Density, volume per atom and density of states near the Fermi level across a set of crystals that contain tantalum

The table below lists the density, volume per atom and density of states near the Fermi level of 10 crystals that contain tantalum, which I calculated with PBEsol in Quantum ESPRESSO.

| crystal | structure | density (g/cm³) | volume per atom (Å³) | DOS within 0.2 eV of the Fermi level (states/eV per atom) |
|---|---|---|---|---|
| TaP | WC type | 11.4 | 15.460 | 0.152 |
| TiTaPb2O6 | I4/m | 9.8 | 12.581 | 0.298 |
| Li2TaSe2 | P-4m2 | 5.9 | 19.767 | 0.798 |
| Ti2TaC3 | P-3m1 | 8.4 | 10.272 | 0.255 |
| TaFe3 | Cu3Au type | 12.1 | 11.929 | 1.117 |
| TaNb4N5 | R-3m | 9.8 | 10.514 | 0.457 |
| Zr2TiTaSi4 | Pmm2 | 6.6 | 16.422 | 0.452 |
| TaNb4P5 | C2/m | 7.4 | 15.898 | 0.596 |
| Ta2VN3 | R32 | 12.7 | 9.947 | 0.059 |
| BaSrTa2O6 | Amm2 | 8.6 | 13.201 | 0.243 |

In terms of density, Ta2VN3 was at the top with 12.7 g/cm³ and Li2TaSe2 at the bottom with 5.9 g/cm³. Crystals with a larger volume per atom mostly had a lower density. This did not hold for TaP compared with Ti2TaC3. With a larger volume per atom of 15.460 Å³ against 10.272 Å³, TaP still had a higher density, 11.4 g/cm³ against 8.4 g/cm³. TaP came out denser than Ti2TaC3 even though it had the larger volume per atom. This was because its atoms were heavier on average, 105.96 u against 52.12 u, and density is the mean atomic mass divided by the volume per atom.